Calculations with r2SCAN in VASP provide the formation energy and density of the 8 crystals of space group Pmmm gathered in the table below. Of the quantities in the table, only the mean atomic mass is not a calculated result, being given by the formula of each crystal.

```
crystal     formation energy (eV/atom)  mean atomic mass (u)  density (g/cm³)
MgZn3O4                          -1.93                  35.6             6.11
MgHg3O4                          -0.85                  86.3            10.55
Ta3Nb5                            0.00                 125.9            11.60
Ta3AgPtW3                         0.07                 174.7            17.41
Hf2AlPt                          -0.70                 144.8            13.33
MgCd3O4                          -1.64                  53.2             7.16
TiCo2RuSi8                       -0.34                  41.0             4.94
Ca3PbSe4                         -1.89                  80.4             4.90
```

A tendency can be seen between the two properties, in that a higher mean atomic mass usually comes with a higher density. The tendency does not hold everywhere. Compared with MgZn3O4, Ca3PbSe4 has the higher mean atomic mass (80.4 u against 35.6 u) but a density that is lower, 4.90 g/cm³ against 6.11 g/cm³. That Ca3PbSe4 is less dense than MgZn3O4 despite its heavier atoms follows from the room those atoms occupy. The volume per atom is 27.2 Å³ for Ca3PbSe4, compared with 9.7 Å³ for MgZn3O4, and because density equals mean atomic mass over volume per atom, this is the whole reason.